Here are the density, volume per atom and formation energy of 17 crystals that contain indium, as obtained from PBE calculations with VASP 6.6.1. The mean atomic mass is not a calculated result. It follows directly from the chemical formula. Whether every one of these crystals can actually be made is not something these calculations tell you. Some are known only on paper.

| crystal | density (g/cm³) | mean atomic mass (u) | volume per atom (Å³) | formation energy (eV/atom) |
|---|---|---|---|---|
| Al2Ga3InSb6 (P3m1) | 4.922 | 92.4 | 31.2 | -0.144 |
| AlGa2In3As6 (P3m1) | 4.989 | 80.0 | 26.6 | -0.279 |
| InBPN (R3m) | 5.004 | 42.7 | 14.2 | -0.147 |
| InAg2Sb (Pmma) | 7.818 | 113.1 | 24.0 | 0.035 |
| Al2GaIn4BSb8 (Cm) | 5.153 | 98.0 | 31.6 | 0.027 |
| InB4P5 (Cm) | 3.725 | 31.3 | 13.9 | -0.150 |
| YSc2In2N5 (R3m) | 6.224 | 47.8 | 12.8 | -0.960 |
| Zn3In2Ni3 (Pmm2) | 8.392 | 75.2 | 14.9 | -0.043 |
| GaInN2 (Pna2_1) | 6.416 | 53.1 | 13.8 | -0.171 |
| ScGaIn2N4 (P1) | 5.694 | 50.0 | 14.6 | -0.436 |
| Mg3In3Si2 (Pm) | 4.267 | 59.2 | 23.0 | 0.080 |
| In2SbAs3 (P-6m2) | 6.471 | 96.0 | 24.6 | 0.063 |
| GaInN2 (P4/nmm) | 7.634 | 53.1 | 11.6 | 0.219 |
| InCu2Sb (Pmma) | 7.761 | 90.9 | 19.5 | 0.008 |
| In2Cu (I4/mcm) | 7.933 | 97.7 | 20.5 | 0.000 |
| AlIn4As2N3 (R3m) | 5.777 | 67.8 | 19.5 | 0.030 |
| In6SbAs4P (Cm) | 5.239 | 95.1 | 30.1 | -0.207 |

There is a tendency for the volume per atom to be larger where the mean atomic mass is higher. Compare InAg2Sb with Al2Ga3InSb6: at 113.1 u against 92.4 u, the mean atomic mass of InAg2Sb is higher, while its volume per atom of 24.0 Å³ is smaller than the 31.2 Å³ of Al2Ga3InSb6. A close match in mean atomic mass does not mean a close volume per atom. Al2GaIn4BSb8 and In2Cu have 98.0 u and 97.7 u, but 31.6 Å³ and 20.5 Å³. The extremes of the volume per atom are Al2GaIn4BSb8 at 31.6 Å³ and GaInN2 (P4/nmm) at 11.6 Å³.